Calculated maximum gap near the Fermi level, maximum atomic spin moment and defect formation energy of point defects in crystals that contain nitrogen

Calculations with PBEsol in VASP were carried out for 9 point defects in crystals that contain nitrogen. The table gives the resulting maximum gap near the Fermi level, maximum atomic spin moment and defect formation energy.

| crystal | crystal structure | defect | max. gap near the Fermi level (eV) | max. spin moment of an atom (μB) | defect formation energy (eV) |
|---|---|---|---|---|---|
| Si5GeN8 | R-3m | N interstitial, cell of 29 atoms | 0.4 | 0.440 | 5.29 |
| V3Ga3N8 | Pm | H interstitial, cell of 29 atoms | 0.7 | 0.436 | -0.61 |
| ZrHf2Si3N8 | P1 | N vacancy (site 1 of 8), cell of 27 atoms | 0.8 | 0.096 | 3.94 |
| Zr3Si3N8 | R3 | N vacancy (next to 3 Si), cell of 27 atoms | 1.1 | 0.071 | 4.65 |
| YScInN3 | P3m1 | Sc vacancy, cell of 23 atoms | 1.3 | 0.159 | 9.43 |
| AlN | zinc blende | N interstitial, cell of 33 atoms | 1.4 | 0.425 | 8.17 |
| Mg4Si3SnN8 | P-4 | N vacancy (next to 1 Si), cell of 31 atoms | 1.9 | 0.151 | 3.52 |
| GaAlN2 | Cm | H interstitial, −1% biaxial strain in the (11-20) plane, cell of 33 atoms | 2.2 | 0.248 | 3.18 |
| Al7GaN8 | Cm | Al vacancy (site 2 of 7), cell of 31 atoms | 2.7 | 0.317 | 8.86 |

No crystal in the table exceeds the defect formation energy of the Sc vacancy in YScInN3, which is 9.43 eV, and none falls below that of the H interstitial in V3Ga3N8, which is -0.61 eV. In this table, the defect formation energy shows no clear dependence on the maximum gap near the Fermi level.